Here are the calculated elastic constant C44, elastic constant C13, elastic constant C33 and band gap of 6 crystals that contain aluminium. Method: PBE, run in CP2K 2026.2.

| crystal | C44 (GPa) | C13 (GPa) | C33 (GPa) | band gap (eV) |
|---|---|---|---|---|
| YAl2InN4 (P-42m) | 66 | 119.69 | 209 | 1.274 |
| Al3SbAs2 (I-4m2) | 45 | 42.54 | 92 | 1.113 |
| AlGaCu2Se4 (P-3m1) | 4 | 31.45 | 213 | 0.373 |
| Al2Pt (I4/mmm) | 94 | 83.51 | 347 | 0.000 |
| TiAlCoAg (P4mm) | 73 | 108.13 | 157 | 0.000 |
| AlNiCu (I4mm) | 107 | 131.70 | 181 | 0.000 |

Crystals with a higher elastic constant C44 mostly have a smaller band gap. The trend fails for YAl2InN4 and AlGaCu2Se4. YAl2InN4 has the higher elastic constant C44 of the two, 66 GPa against 4 GPa. Still, its band gap is larger, at 1.274 eV against 0.373 eV.

Band gaps from PBE are usually smaller than measured ones.